## Computed elastic constant C12, formation energy and entropy at 298 K for crystals of space group P2_13

With PBEsol in VASP, the elastic constant C12, formation energy and entropy at 298 K were calculated for 7 crystals of space group P2_13. The table collects the results.

| crystal | C12 (GPa) | formation energy (eV/atom) | entropy at 298 K (J/(K·mol of atoms)) |
|---|---|---|---|
| FeSi | 152 | -0.644 | 18.38 |
| CoSi | 159 | -0.736 | 20.08 |
| AlRu | 160 | -0.454 | 25.96 |
| PdAsS | 83 | -0.424 | 30.15 |
| NiSbS | 66 | -0.409 | 30.50 |
| PdSi | 162 | -0.462 | 34.24 |
| PdAsSe | 78 | -0.391 | 34.30 |

Across the table, a lower formation energy is mostly found in crystals whose elastic constant C12 is higher. One exception is AlRu: its elastic constant C12 is higher than that of FeSi (160 GPa against 152 GPa), yet its formation energy is higher, at -0.454 eV/atom against -0.644 eV/atom. At the top end of the elastic constant C12 range stands PdSi with 162 GPa. The bottom end is NiSbS with 66 GPa. Of the entries, 3 contain silicon. Their mean elastic constant C12 is 158 GPa, while the remaining crystals average 97 GPa. A close match in elastic constant C12 does not mean a close match in formation energy. CoSi has 159 GPa and AlRu 160 GPa, yet the formation energy is -0.736 eV/atom for the one and -0.454 eV/atom for the other.